Calculated values only: Debye temperature and elastic constant C12 of 9 crystals of space group P-3m1, obtained with the unnamed plane-wave code at the PBE level.

| crystal | elastic Debye temperature (K) | C12 (GPa) |
|---|---|---|
| Zn2NiO3 | 478.46 | 134.9 |
| TiTaN2 | 664.88 | 132.6 |
| YAl2N3 | 734.45 | 132.0 |
| ZrTaN2 | 595.31 | 131.8 |
| NiPtSn2 | 259.70 | 100.6 |
| ScGaAu2O4 | 324.86 | 79.4 |
| CuAuSn2 | 200.11 | 67.2 |
| BaSr2MgGe2O8 | 433.79 | 55.9 |
| SnPb2Te2Se | 194.32 | 19.6 |

A higher Debye temperature tends to come with a higher elastic constant C12 in this set. YAl2N3 and Zn2NiO3 go against this: YAl2N3 has the higher Debye temperature (734.45 K against 478.46 K), yet its elastic constant C12 is lower, 132.0 GPa against 134.9 GPa. The Debye temperature ranges from 194.32 K for SnPb2Te2Se to 734.45 K for YAl2N3. The 3 crystals that contain nitrogen have a mean Debye temperature of 664.88 K. The others average 315.21 K.